Using Quantum ESPRESSO 7.5 and PBEsol, we calculated the surface energy and work function of 10 films that contain oxygen, and the table that follows lists them for each crystal.

```
crystal        crystal structure    film  surface energy (J/m²)  work function (eV)
TaWO4(110)                I4_1md   4.9 Å                  1.625                 4.6
NbWO4(010)                  Cmmm  10.6 Å                  1.337                 4.7
MoO2(100)               P4_2/mnm   9.2 Å                  1.457                 4.7
HfTaO4(101)               P4/mmm   5.8 Å                  1.091                 3.1
V2CO(11-20)                 R-3m   8.8 Å                  2.558                 4.0
IrO2(001)               I4_1/amd   7.2 Å                  1.476                 5.0
NaCoO2(11-20)               R-3m   5.8 Å                  1.689                 3.4
CuRhO2(10-10)               R-3m   3.5 Å                  1.181                 5.4
CaCO(100)                   I4mm   7.2 Å                  0.542                 2.8
AgO(101)                P4_2/mmc  11.1 Å                  0.554                 5.5
```

The work function is largest for AgO(101), at 5.5 eV, and smallest for CaCO(100), at 2.8 eV. If you compare the surface energy with the work function, you will not find a consistent pattern in this table.